### Crystals of space group P4/mmm: density and mean nearest-neighbour distance

The following 16 crystals of space group P4/mmm were calculated with r2SCAN in VASP, and the table gives their density and mean nearest-neighbour distance. Unlike the other columns, the mean atomic mass is obtained from the formula and not computed.

```
crystal      density (g/cm³)  mean atomic mass (u)  mean nearest-neighbour distance (Å)
YAlF6                  2.971                  28.7                               1.8794
TiTaGe2                9.581                  93.5                               2.7785
Al3Mo                  4.728                  44.2                               2.7464
Al2CuIrRu2            10.791                  85.3                               2.5673
GaNi5P                 8.310                  56.3                               2.3008
Ba4Sn5PbO15            7.526                  63.6                               2.2294
NbAlRu6               10.655                  90.8                               2.6884
Mg3Cu2P2S              3.847                  36.8                               2.5143
Cr3Re                 11.615                  85.5                               2.5140
KLiF2                  2.316                  21.0                               2.4642
KFeF3                  3.688                  30.4                               2.2106
Y2GaInAs4              5.820                  82.8                               2.8499
ZrNb2N3                7.900                  53.2                               2.2115
YMg2SbC                4.604                  54.3                               2.4568
Mg2ZnCdS4              4.067                  44.3                               2.6246
Cd7Sb                  8.231                 113.6                               3.1261
```

A higher mean atomic mass mostly goes with a higher density in this set. The tendency does not hold for Cd7Sb compared with Al2CuIrRu2. With a higher mean atomic mass (113.6 u, against 85.3 u for Al2CuIrRu2), Cd7Sb has a lower density, 8.231 g/cm³ against 10.791 g/cm³. Despite its heavier atoms, Cd7Sb has the lower density. Its atoms take up more room (22.9 Å³ against 13.1 Å³ for Al2CuIrRu2), and density is mean atomic mass divided by volume per atom.